**Table of minimum direct gap, ionisation energy and electron affinity for films with (110) faces**

Using VASP, I obtained the minimum direct gap, ionisation energy and electron affinity of 10 films with (110) faces at the r2SCAN level. These calculated values are listed in the table. I took the crystal structures from earlier relaxations performed with PBEsol.

| crystal | crystal structure | film | minimum direct gap (eV) | ionisation energy (eV) | electron affinity (eV) |
|---|---|---|---|---|---|
| BaZnF4(110) | Cmc2_1 | 8.0 Å | 5.26 | 6.4 | 1.2 |
| SnO2(110) | rutile | 13.5 Å | 1.31 | 7.8 | 6.6 |
| CaS(110) | rock salt | 10.0 Å | 2.34 | 4.5 | 2.1 |
| CdS(110) | rock salt | 13.3 Å | 0.33 | 5.1 | 4.9 |
| Ba2PtH6(110) | Cmce | 10.9 Å | 2.38 | 3.8 | 1.4 |
| AlSb(110) | zinc blende | 13.1 Å | 1.49 | 5.1 | 4.2 |
| AlN(110) | zinc blende | 13.9 Å | 3.37 | 5.9 | 2.6 |
| AlAs(110) | zinc blende | 18.1 Å | 1.83 | 5.6 | 4.4 |
| TiSnS4(110) | – | 8 Å, S at the surface | 0.86 | 6.3 | 5.5 |
| YbH2(110) | Pnma | 5.9 Å | 3.20 | 4.7 | 1.5 |

At 5.26 eV, the minimum direct gap of BaZnF4(110) is the largest in the table. The smallest minimum direct gap, 0.33 eV, belongs to CdS(110). Crystals with a larger minimum direct gap tend to have a smaller electron affinity, although the trend is not strict. An exception is SnO2(110): its minimum direct gap of 1.31 eV is larger than that of CdS(110) (0.33 eV), but its electron affinity is larger, 6.6 eV compared with 4.9 eV. Of the crystals in the table, 3 contain sulfur. Their minimum direct gap averages 1.18 eV, against 2.69 eV for all others.